For 11 crystals of space group P31m, we calculated the transverse speed of sound, lattice parameter a and shear modulus with PET-OMat-S+D3(BJ) in UPET 0.3.1, and the results are collected in the table below.

```
crystal	transverse speed of sound (km/s)	a (Å)	shear modulus (GPa)
B6SbP5	6.1	5.63	141.93
Hg6TeS5	1.2	7.37	11.70
Cd6Te2SeS3	1.5	7.49	11.85
Cd6TeS5	1.7	7.32	14.88
MgSn2I3Br3	1.4	7.43	9.30
Mg3Si2SnN6	4.4	5.52	74.48
Mg3SiSn2N6	3.8	5.73	66.98
Zn6TeS5	2.5	6.72	29.15
Al3In3Sb2As3P	2.4	7.34	27.82
Al2Ga9InN12	4.3	5.56	108.06
Cd6TeSe2S3	1.6	7.42	13.67
```

At 141.93 GPa, the shear modulus of B6SbP5 is the highest in the table. That of MgSn2I3Br3, 9.30 GPa, is the lowest. There is a clear tendency for the shear modulus to be higher in crystals whose transverse speed of sound is higher. Exceptions do occur. MgSn2I3Br3 has a higher transverse speed of sound than Hg6TeS5 (1.4 km/s against 1.2 km/s), yet its shear modulus is lower (9.30 GPa against 11.70 GPa). For the 5 entries that contain sulfur, the mean shear modulus is 16.25 GPa, against 71.43 GPa for the others. For Zn6TeS5 29.15 GPa, Cd6TeS5 14.88 GPa, Hg6TeS5 11.70 GPa, each step down the group lowers the shear modulus.